## Table of crystals of the Cu3Au type with lattice parameter a, shear modulus and elastic constant C44

The numbers below are calculated, not measured: lattice parameter a, shear modulus and elastic constant C44 for 13 crystals of the Cu3Au type, obtained with PBEsol in GPAW 26.7.0.

```
crystal  a (Å)  shear modulus (GPa)  C44 (GPa)
PtRu3    3.799                208.4      252.2
Ni3Pt    3.603                103.1      142.1
TaZn3    3.868                 83.0      104.3
ZrNi3    3.696                 72.1       78.6
Pt3Sn    4.006                 69.2       79.6
GaFe3    3.618                 65.8      134.8
Pd3Pb    4.038                 54.5       68.7
HfZn3    3.976                 49.1       82.1
MgZr3    4.413                 45.0       57.3
Li3As    3.934                 18.4       24.1
MgGa3    4.156                 15.1       16.3
NaIn3    4.605                 14.5       16.2
InCd3    4.429                  5.5        0.7
```

If you sort by shear modulus, PtRu3 comes out on top with 208.4 GPa and InCd3 at the bottom with 5.5 GPa. Looking down the columns, crystals with a higher elastic constant C44 usually also show a higher shear modulus. GaFe3 and ZrNi3 go against the trend. The elastic constant C44 is higher for GaFe3 (134.8 GPa versus 78.6 GPa), but the shear modulus of GaFe3 (65.8 GPa) is lower than that of ZrNi3 (72.1 GPa).